We start from a table of 12 films that contain aluminium. The columns give the work function, surface energy, band gap and density of states near the Fermi level, which were obtained from PBE calculations run in Quantum ESPRESSO 7.5.

\begin{tabular}{lrrrrrr}
\hline
crystal & crystal structure & film & work function (eV) & surface energy (J/m²) & band gap (eV) & DOS within 0.2 eV of the Fermi level (states/eV per atom) \\
\hline
Al4W(110) & I4/m & 4.6 Å & 3.933 & 1.623 & 0.000 & 0.80 \\
CaAlSi(11-20) & P-6m2 & 6.3 Å & 4.004 & 1.017 & 0.000 & 0.53 \\
ScZnAlPd(110) & F-43m & 9.0 Å & 4.055 & 1.202 & 0.000 & 0.62 \\
Al2CuAg(100) & Imm2 & 5.8 Å & 4.088 & 0.866 & 0.000 & 0.31 \\
VAl(110) & P4/mmm & 3.8 Å & 4.284 & 1.773 & 0.000 & 0.77 \\
Al2Mo(010) & Cmmm & 12.1 Å & 4.292 & 1.865 & 0.000 & 0.93 \\
Al6Cu2Ru(10-10) & P-3m1 & 10.6 Å & 4.389 & 1.473 & 0.000 & 0.48 \\
AlNi2As(010) & Pmc2\_1 & 5.7 Å & 4.592 & 0.837 & 0.000 & 0.64 \\
VAlCoCu(110) & P4mm & 7.8 Å & 4.600 & 1.792 & 0.000 & 0.82 \\
Al3CuIr(11-20) & P3m1 & 6.3 Å & 4.675 & 1.473 & 0.000 & 0.46 \\
AlAs(001) & rock salt & 10.6 Å & 4.743 & 0.313 & 0.000 & 0.37 \\
AlGaCoRu(110) & P4mm & 8.4 Å & 4.778 & 1.885 & 0.000 & 1.00 \\
\hline
\end{tabular}

If we sort by surface energy, AlGaCoRu(110) comes out on top with 1.885 J/m² and AlAs(001) ends up last with 0.313 J/m². Comparing the columns, crystals with a higher surface energy mostly have a higher density of states near the Fermi level as well. Compare Al3CuIr(11-20) and AlNi2As(010). Al3CuIr(11-20) has the higher surface energy, 1.473 J/m² against 0.837 J/m². But its density of states near the Fermi level, 0.46 states/eV per atom, is lower than the 0.64 states/eV per atom of AlNi2As(010).